Here you will find calculated values of the minimum optical phonon frequency and band gap for 10 crystals that contain oxygen. The calculations were done with PBE+U+D3(BJ)-ATM in the unnamed code.

| crystal | structure | min. optical phonon at Γ (cm⁻¹) | band gap (eV) |
|---|---|---|---|
| BaSc2SnO6 | R32 | -168.66 | 1.254 |
| BaSc2HfO6 | R32 | -204.82 | 2.867 |
| ZrGeO4 | P4/nbm | 137.85 | 3.555 |
| BaSc2TiO6 | R32 | -272.36 | 2.224 |
| V2O5 | Pmmn | 65.65 | 2.368 |
| ScInCu2O4 | P-3m1 | 37.93 | 1.315 |
| ZnSn3O4 | I4mm | 79.55 | 1.297 |
| MgZnO2 | R-3m | 164.67 | 2.784 |
| BaSc2ZrO6 | R32 | -228.13 | 3.112 |
| ScAlCu2O4 | P-3m1 | 51.24 | 2.388 |

- Knowing the minimum optical phonon frequency of a crystal in this set does not tell you much about its band gap.
- Averaged over the 4 crystals that contain barium, the minimum optical phonon frequency is -218.49 cm⁻¹. For the remaining crystals the mean is 89.48 cm⁻¹.
- Consider BaSc2TiO6 -272.36 cm⁻¹, BaSc2ZrO6 -228.13 cm⁻¹, BaSc2HfO6 -204.82 cm⁻¹. Here a single element moves down its group, and the minimum optical phonon frequency goes up with every step.
- Of all crystals in the table, MgZnO2 has the highest minimum optical phonon frequency (164.67 cm⁻¹) and BaSc2TiO6 the lowest (-272.36 cm⁻¹).

A few of the phonon frequencies below carry a negative sign. This means they are imaginary, so the structure in question is not stable as it stands.